Computed distance to the site's neighbours and change in volume per atom for point defects in crystals that contain carbon

The table below lists the distance to the site's neighbours and change in volume per atom of 8 point defects in crystals that contain carbon, all calculated with CHGNet 0.3.0 in the chgnet package.

```
crystal    crystal structure                      defect  mean distance to neighbours (Å)  change in volume (%)
ZrHf3CN3                 R3m  Se-doped, cell of 32 atoms                            2.505                 2.769
Ta3CN2                  Amm2                    8.33% Bi                            2.484                 3.144
Si4GeSnC2                 Pm  Sb-doped, cell of 32 atoms                            2.223                 1.491
TiTaNb2C4               P4mm   W-doped, cell of 32 atoms                            2.206                -0.610
SiC                      R3m                    4.76% Al                            1.987                 0.429
Si5SnC6                 P3m1   N-doped, cell of 36 atoms                            1.946                -0.015
Mn3AlC                 Pm-3m                     12.5% B                            1.930                 0.602
SiSn3C4                 Amm2                     16.7% B                            1.739                -1.272
```

- Of all entries, Ta3CN2 with 8.33% Bi has the largest change in volume per atom at 3.144 %, and SiSn3C4 with 16.7% B has the smallest change in volume per atom at -1.272 %.
- Crystals with a larger change in volume per atom tend to have a larger distance to the site's neighbours as well, though there are exceptions.
- Counterexample: Mn3AlC with 12.5% B, change in volume per atom 0.602 %, distance to the site's neighbours 1.930 Å, against W-doped TiTaNb2C4, change in volume per atom -0.610 %, distance to the site's neighbours 2.206 Å. The change in volume per atom is larger for Mn3AlC with 12.5% B, the distance to the site's neighbours smaller.